### Table of minimum direct gap, Debye temperature, shear modulus and longitudinal speed of sound for crystals of space group Cm that contain sulfur

Using VASP 6.6.1 with PBEsol, I obtained the minimum direct gap, Debye temperature, shear modulus and longitudinal speed of sound of 13 crystals of space group Cm that contain sulfur, listed in the table below.

| crystal | minimum direct gap (eV) | elastic Debye temperature (K) | shear modulus (GPa) | longitudinal speed of sound (km/s) |
|---|---|---|---|---|
| CdHgS2 | 0.23 | 186.49 | 16.5 | 3.64 |
| Ag2HgSiTe3S | 0.31 | 149.20 | 11.7 | 2.79 |
| Cd4TeS3 | 0.37 | 194.46 | 15.7 | 3.80 |
| Na2ZnSnSe3S | 0.58 | 185.99 | 10.9 | 3.41 |
| Na2HgSnSe3S | 0.63 | 141.64 | 7.8 | 2.76 |
| Ga2Se2S | 0.65 | 245.73 | 21.2 | 3.63 |
| Li2HgSiTe3S | 0.71 | 171.35 | 12.0 | 3.04 |
| Cd2TeS | 0.72 | 176.37 | 14.3 | 3.52 |
| Na2CdSnSe3S | 0.96 | 121.40 | 4.8 | 3.02 |
| Al2Se2S | 1.21 | 278.38 | 20.1 | 4.13 |
| Cs2RbKS6 | 1.47 | 173.00 | 8.5 | 2.92 |
| Mg2ZnCdS4 | 2.08 | 293.18 | 20.1 | 5.21 |
| CaMg2CdS4 | 2.55 | 235.01 | 11.4 | 4.96 |

In this set, the longitudinal speed of sound is highest for Mg2ZnCdS4 and lowest for Na2HgSnSe3S. The Debye temperature and the longitudinal speed of sound mostly rise together in this table: a higher Debye temperature usually goes with a higher longitudinal speed of sound.

For Ag2HgSiTe3S and Na2CdSnSe3S, the trend is reversed: Ag2HgSiTe3S has the higher Debye temperature of the two (149.20 K and 121.40 K), but the longitudinal speed of sound of Ag2HgSiTe3S (2.79 km/s) is lower than that of Na2CdSnSe3S (3.02 km/s). A similar departure occurs for Ga2Se2S relative to Cd4TeS3: the Debye temperature is higher for Ga2Se2S (245.73 K versus 194.46 K), but the longitudinal speed of sound is lower for Ga2Se2S (3.63 km/s versus 3.80 km/s).